## Crystals of space group C2/m and their volume per atom, maximum zone-centre phonon frequency without LO shift and longitudinal speed of sound

Listed below are 14 crystals of space group C2/m together with their volume per atom, maximum zone-centre phonon frequency without LO shift and longitudinal speed of sound. These values were obtained from calculations with EAM performed in LAMMPS 22 Jul 2025.

| crystal | volume per atom (Å³) | max. phonon at Γ, no LO shift (cm⁻¹) | longitudinal speed of sound (km/s) |
|---|---|---|---|
| AgAu3Pd2 | 16.121 | 167.35 | 3.704 |
| FeAu3 | 15.494 | 184.88 | 3.664 |
| AgAuPd2 | 15.732 | 187.50 | 3.970 |
| Ag3W5 | 16.954 | 214.41 | 4.857 |
| TaW4 | 16.206 | 218.32 | 4.976 |
| Fe3Co2Pd5 | 13.265 | 250.65 | 5.050 |
| CoNi2Pt3 | 12.745 | 253.81 | 4.257 |
| W3Mo4 | 15.828 | 270.36 | 5.843 |
| FeNi4Pd2 | 12.266 | 273.36 | 4.673 |
| Ni4Pd | 11.794 | 278.76 | 5.032 |
| Co3Pd | 12.261 | 282.67 | 5.111 |
| Fe4Co2NiPt | 11.524 | 289.98 | 4.450 |
| Al5Ag | 16.648 | 292.62 | 5.613 |
| CoNiCu | 11.259 | 308.49 | 5.283 |

In most cases, a higher maximum zone-centre phonon frequency without LO shift was accompanied by a higher longitudinal speed of sound. An exception to this tendency was Fe4Co2NiPt: its maximum zone-centre phonon frequency without LO shift was higher than that of Fe3Co2Pd5 (289.98 cm⁻¹ against 250.65 cm⁻¹), yet its longitudinal speed of sound was lower (4.450 km/s against 5.050 km/s). Another exception involved CoNi2Pt3 and Ag3W5. Although CoNi2Pt3 had the higher maximum zone-centre phonon frequency without LO shift, at 253.81 cm⁻¹ against 214.41 cm⁻¹ for Ag3W5, its longitudinal speed of sound of 4.257 km/s was lower than the 4.857 km/s found for Ag3W5. For W3Mo4 and FeNi4Pd2, the maximum zone-centre phonon frequency without LO shift nearly coincided (270.36 cm⁻¹ against 273.36 cm⁻¹), but the longitudinal speed of sound did not (5.843 km/s against 4.673 km/s).